## A table of outward shift of the neighbours and maximum shift of a host atom for point defects in crystals that contain titanium

The table below lists the outward shift of the neighbours and maximum shift of a host atom of 12 point defects in crystals that contain titanium, calculated with r2SCAN+D3(BJ) in VASP 6.6.1.

```
crystal	crystal structure	defect	mean outward shift of neighbours (Å)	max. shift of a host atom (Å)
TiSn2Se6	C2/m	Sn vacancy, cell of 26 atoms	0.07	1.228
Ti2Mo2Se7S	P3m1	Ti vacancy (site 2 of 2), cell of 35 atoms	0.45	1.154
TiMoS4	P-6m2	S vacancy (next to 3 Ti), cell of 23 atoms	0.24	0.681
TiSnTe2S2	P3m1	S vacancy (next to 3 Ti), cell of 23 atoms	0.41	0.415
Hf3TiS8	P2/m	S vacancy (site 2 of 3), cell of 23 atoms	0.36	0.376
TiWMoS6	P3m1	W vacancy, cell of 35 atoms	0.04	0.105
TiSnSe2S2	P3m1	S-on-Sn antisite, cell of 24 atoms	-0.07	0.079
HfTiTe2Se2	P3m1	Te-on-Se antisite (next to 3 Ti), cell of 24 atoms	0.08	0.079
HfTiSe2S2	P2/m	Se-on-S antisite, cell of 24 atoms	0.04	0.037
ZrTi2S6	P-3m1	S vacancy (site 1 of 3), cell of 35 atoms	0.04	0.035
HfTiSe4	P-3m1	Hf vacancy, cell of 23 atoms	0.00	0.034
TiMoSe2S2	P-6m2	S-on-Se antisite, cell of 24 atoms	-0.03	0.030
```

Where the maximum shift of a host atom is larger, the outward shift of the neighbours is usually larger too. The S vacancy in TiSnTe2S2 and the Sn vacancy in TiSn2Se6 break the rule: the Sn vacancy in TiSn2Se6 has a larger maximum shift of a host atom (1.228 Å against 0.415 Å) and still a smaller outward shift of the neighbours (0.07 Å against 0.41 Å). The Ti vacancy in Ti2Mo2Se7S has the largest outward shift of the neighbours, 0.45 Å, and the S-on-Sn antisite in TiSnSe2S2 the smallest, -0.07 Å.